Computed density and volume per atom for crystals of two elements

Calculated density and volume per atom for 14 crystals of two elements follow. Method: SevenNet-0, program: SevenNet 0.13.0. Mean atomic mass follows directly from composition and needs no calculation.

\begin{tabular}{lrrrr}
\hline
crystal & structure & density (g/cm³) & volume per atom (Å³) & mean atomic mass (u) \\
\hline
Ni2Si & Pnma & 7.358 & 10.9 & 48.5 \\
TiGe & zinc blende & 4.033 & 24.8 & 60.2 \\
CoSb2 & P2\_1/c & 8.186 & 20.5 & 100.8 \\
CuPd & CsCl type & 10.292 & 13.7 & 85.0 \\
Pd2Mo & Immm & 11.231 & 15.2 & 102.9 \\
GaSb & Pa-3 & 5.849 & 27.2 & 95.7 \\
ZrN & NiAs type & 6.890 & 12.7 & 52.6 \\
Pt3Sn & Cu3Au type & 17.422 & 16.8 & 176.0 \\
FeF2 & P4\_2/mnm & 4.062 & 12.8 & 31.3 \\
GaF3 & ReO3 type & 3.781 & 13.9 & 31.7 \\
In2Au & I4/mmm & 10.112 & 23.4 & 142.2 \\
Al3Ni2 & P4/mmm & 5.104 & 12.9 & 39.7 \\
YbS & rock salt & 7.484 & 22.8 & 102.6 \\
SiSn & wurtzite & 4.399 & 27.7 & 73.4 \\
\hline
\end{tabular}

Density and mean atomic mass tend to rise together: where density is higher, mean atomic mass is usually higher. The tendency does not hold for Ni2Si and SiSn. Despite a higher density (7.358 g/cm³ against 4.399 g/cm³), Ni2Si has a lower mean atomic mass, 48.5 u against 73.4 u.

SiSn is less dense than Ni2Si although its atoms are heavier. The reason is space: its volume per atom is 27.7 Å³, against 10.9 Å³ for Ni2Si. Density is mean atomic mass over volume per atom, so the extra room decides it. CuPd is also an exception: it has the higher density (10.292 g/cm³ against 7.484 g/cm³ for YbS), yet its mean atomic mass is lower, at 85.0 u against 102.6 u. The volume per atom of YbS is 22.8 Å³, compared with 13.7 Å³ for CuPd. This is why YbS ends up less dense although its atoms are heavier. Density is mean atomic mass over volume per atom.